### Computed values of density of states near the Fermi level, Fermi velocity and maximum atomic spin moment for crystals with the rock-salt structure

The table lists the density of states near the Fermi level, Fermi velocity and maximum atomic spin moment of 9 crystals with the rock-salt structure, calculated with LDA in FLEUR MaX-R8.1. The structures entering these calculations are those obtained earlier by relaxation with PBEsol. Unlike the other columns, the mean atomic mass is taken from the formula, not from the calculations.

\begin{tabular}{lrrrr}
\hline
crystal & DOS within 0.2 eV of the Fermi level (states/eV per atom) & mean atomic mass (u) & mean Fermi velocity (×10⁵ m/s) & max. spin moment of an atom (μB) \\
\hline
HoSb & 8.84 & 143.3 & 0.3 & 3.64 \\
MnS & 0.75 & 43.5 & 5.3 & 3.60 \\
FeO & 0.83 & 35.9 & 2.8 & 3.52 \\
CrN & 0.93 & 33.0 & 3.2 & 1.32 \\
PrAs & 6.28 & 107.9 & 0.3 & 1.91 \\
SmS & 4.64 & 91.2 & 0.5 & 5.62 \\
PrN & 3.80 & 77.5 & 0.6 & 1.63 \\
SmO & 3.96 & 83.2 & 0.6 & 5.58 \\
VO & 1.15 & 33.5 & 4.5 & 1.40 \\
\hline
\end{tabular}

A larger maximum atomic spin moment is, for the most part, accompanied by a higher mean atomic mass. MnS and PrAs depart from this pattern. The maximum atomic spin moment is larger for MnS (3.60 μB) than for PrAs (1.91 μB), yet the mean atomic mass of MnS, at 43.5 u, is lower than the 107.9 u found for PrAs. No crystal here exceeds SmS in maximum atomic spin moment, and none falls below CrN.